### Defect formation energy and maximum gap near the Fermi level across point defects in crystals that contain silicon

This table covers 14 point defects in crystals that contain silicon and gives defect formation energy and maximum gap near the Fermi level for each. The values come from PBEsol calculations run in Quantum ESPRESSO.

```
crystal     crystal structure                                                                                              defect  defect formation energy (eV)  max. gap near the Fermi level (eV)
MgZnSi2O6                  R3                                                                 Zn-on-Mg antisite, cell of 40 atoms                         2.964                                 4.5
Si3GeO8                  Cmmm                                                   Ge-on-Si antisite (site 2 of 2), cell of 24 atoms                         3.379                                 3.8
Al4SiO8                  C2/m                                                          O vacancy (next to 3 Al), cell of 25 atoms                         6.213                                 3.6
Hf2SiGeO8               I-4m2                                                          O vacancy (next to 1 Si), cell of 35 atoms                         5.809                                 2.6
HfSiO4                   Cmmm                                                                 Si-on-Hf antisite, cell of 24 atoms                         2.893                                 2.3
SiC                  wurtzite                       C-on-Si antisite, −0.75% biaxial strain in the (0001) plane, cell of 36 atoms                         2.880                                 2.0
Mg2SiSnN4                 I-4                                                   Sn-on-Mg antisite (site 1 of 2), cell of 32 atoms                         4.495                                 1.5
Si7SnC8                    Pm                                                                   Li interstitial, cell of 33 atoms                         2.028                                 1.3
ZnSiAs2                 I-42d                          Zn-on-Si antisite, −1% biaxial strain in the (001) plane, cell of 32 atoms                         0.913                                 0.9
ZrSiC2                    R3m                                                                 Zr-on-Si antisite, cell of 28 atoms                        −0.323                                 0.8
Ti2Pt2SiGe                R3m                                          Pt vacancy (next to 3 Ge, 1 Si and 4 Ti), cell of 23 atoms                         3.198                                 0.7
Si3Ge5                     Cm                                                   Ge-on-Si antisite (site 2 of 3), cell of 32 atoms                        −0.041                                 0.4
SiGe2                    F222  Si-on-Ge antisite (next to 2 Ge and 2 Si), −1% biaxial strain in the (110) plane, cell of 30 atoms                         0.019                                 0.3
SiGe5                    P3m1                                                   Si-on-Ge antisite (site 2 of 5), cell of 24 atoms                        −0.090                                 0.3
```

Where the defect formation energy is higher, the maximum gap near the Fermi level is mostly larger too. One exception is the O vacancy in Hf2SiGeO8. Its defect formation energy is higher than that of the Zn-on-Mg antisite in MgZnSi2O6, 5.809 eV against 2.964 eV. Yet its maximum gap near the Fermi level is smaller, 2.6 eV against 4.5 eV.

A further exception: the Pt vacancy in Ti2Pt2SiGe has a higher defect formation energy than the C-on-Si antisite in SiC (3.198 eV vs. 2.880 eV), but its maximum gap near the Fermi level is smaller (0.7 eV vs. 2.0 eV). The defect formation energy ranges from −0.323 eV for the Zr-on-Si antisite in ZrSiC2 to 6.213 eV for the O vacancy in Al4SiO8.

Neutral defects only. Each energy assumes atoms are exchanged with the pure elements.